**Band gap and ionisation energy of films that contain oxygen**

The table lists the band gap and ionisation energy of 7 films that contain oxygen. All values were calculated with PBEsol in SIESTA. The crystal structures were relaxed beforehand with PBE.

| crystal | crystal structure | film | band gap (eV) | ionisation energy (eV) |
|---|---|---|---|---|
| ZrHfO4(001) | P2_1 | 15.9 Å | 3.2 | 4.18 |
| ZnWO4(001) | P2/c | 10.0 Å | 3.1 | 7.55 |
| KBrO3(11-20) | R3m | 9.1 Å | 4.2 | 6.45 |
| Ba2LaNbO6(010) | C2/m | 12.3 Å | 2.9 | 4.71 |
| TaNbO5(100) | Pmn2_1 | 9.6 Å | 1.9 | 6.04 |
| InCu3O2(0001) | R-3m | 6.5 Å | 0.9 | 4.78 |
| In2Ge2O7(110) | C2/m | 15.9 Å | 1.3 | 7.21 |

The band gap is largest for KBrO3(11-20) (4.2 eV). It is smallest for InCu3O2(0001) (0.9 eV). For these crystals, the ionisation energy and the band gap appear unrelated. Ba2LaNbO6(010) and InCu3O2(0001) are a useful pair. They share nearly the same ionisation energy (4.71 eV and 4.78 eV). Yet their band gap is clearly different (2.9 eV and 0.9 eV).